Table of lattice parameter c and elastic constant C33 for crystals of space group R-3m

Listed are 8 crystals of space group R-3m with their lattice parameter c and elastic constant C33, all calculated with vdW-DF-C09 as implemented in SIESTA 5.4.2.

| crystal | c (Å) | C33 (GPa) |
|---|---|---|
| HgCl2 | 17.01 | 33.22 |
| MnCl2 | 17.09 | 35.45 |
| CdCl2 | 17.09 | 29.26 |
| ZnCl2 | 17.10 | 39.24 |
| CaCl2 | 16.19 | 19.49 |
| MgGeN2 | 15.05 | 411.30 |
| NaN3 | 15.38 | 105.02 |
| MgHgO2 | 18.16 | 395.73 |

The lattice parameter c and the elastic constant C33 show no clear relation in this table. Going down the group in ZnCl2 39.24 GPa, CdCl2 29.26 GPa, HgCl2 33.22 GPa, the elastic constant C33 changes direction along the way.